# Calculated distance to the site's neighbours and change in volume per atom of point defects in crystals that contain molybdenum

Each row of the table is one of 10 point defects in crystals that contain molybdenum, and the columns give its distance to the site's neighbours and change in volume per atom. The numbers were calculated in SevenNet with SevenNet-l3i5.

```
crystal     crystal structure                      defect  mean distance to neighbours (Å)  change in volume (%)
W3MoO12                  Amm2  Cl-doped, cell of 32 atoms                             2.36                   6.1
TaMoN                  P4/nmm                    12.5% As                             2.43                   4.6
Ru6WMo                  P-6m2                    16.7% Ag                             2.76                   2.6
CrMo3N4                 P-3m1  In-doped, cell of 32 atoms                             2.26                   2.1
W2MoSi6                  C2/m  As-doped, cell of 45 atoms                             2.65                   0.5
TaMoCN                   P3m1   W-doped, cell of 32 atoms                             2.25                  -0.2
HfMoN2                  P-6m2  Na-doped, cell of 36 atoms                             2.30                  -0.8
TiMo3Si2C2               P3m1                    8.33% Fe                             2.04                  -1.0
MoN                    P6_3mc  Cr-doped, cell of 32 atoms                             2.13                  -1.2
Ba2FeMoO6               Fm-3m   V-doped, cell of 40 atoms                             2.03                  -3.6
```

Across the table, a larger distance to the site's neighbours tends to go with a larger change in volume per atom. Ru6WMo with 16.7% Ag and Cl-doped W3MoO12 go against this tendency. Ru6WMo with 16.7% Ag has the larger distance to the site's neighbours of the two (2.76 Å against 2.36 Å), yet its change in volume per atom (2.6 %) is smaller than that of Cl-doped W3MoO12 (6.1 %). Of the crystals in the table, 3 contain tungsten. Their distance to the site's neighbours averages 2.59 Å, while the other crystals average 2.21 Å. The largest distance to the site's neighbours here is that of Ru6WMo with 16.7% Ag, 2.76 Å, and the smallest is that of V-doped Ba2FeMoO6, 2.03 Å.